### Results for point defects in crystals that contain nitrogen: maximum gap near the Fermi level and maximum atomic spin moment

For 7 point defects in crystals that contain nitrogen, we calculated maximum gap near the Fermi level and maximum atomic spin moment with r2SCAN as implemented in VASP 6.6.1, and the results are collected below. Before these calculations, the crystal structures were relaxed with a different method, PBE.

\begin{tabular}{lrrrr}
\hline
crystal & crystal structure & defect & max. gap near the Fermi level (eV) & max. spin moment of an atom (μB) \\
\hline
Ge2SnN4 & Cc & Al-doped, cell of 28 atoms & 1.101 & 0.1 \\
AlBN2 & – & N vacancy (next to 2 B), sheet, cell of 31 atoms & 1.310 & 0.2 \\
Ge2N2O & Cmc2\_1 & 25\% H & 1.583 & 0.2 \\
InAlN2 & Cm & Zn-doped, cell of 36 atoms & 1.184 & 0.2 \\
AlB5N6 & P31m & B vacancy (site 2 of 2), cell of 35 atoms & 4.182 & 0.5 \\
Al3GaB2N6 & Cm & Al vacancy (site 2 of 3), cell of 35 atoms & 2.077 & 0.6 \\
Si5GeN8 & Pm & Si vacancy (site 4 of 5), cell of 27 atoms & 3.238 & 0.7 \\
\hline
\end{tabular}

The maximum gap near the Fermi level and the maximum atomic spin moment tend to go up together: where the maximum gap near the Fermi level is larger, the maximum atomic spin moment is mostly larger as well. The tendency does not hold for the B vacancy in AlB5N6 and the Al vacancy in Al3GaB2N6. The maximum gap near the Fermi level is 4.182 eV for the B vacancy in AlB5N6 and 2.077 eV for the Al vacancy in Al3GaB2N6, while the maximum atomic spin moment is 0.5 μB and 0.6 μB respectively, so the maximum atomic spin moment of the B vacancy in AlB5N6 is smaller. The maximum gap near the Fermi level runs from 1.101 eV for Al-doped Ge2SnN4 up to 4.182 eV for the B vacancy in AlB5N6.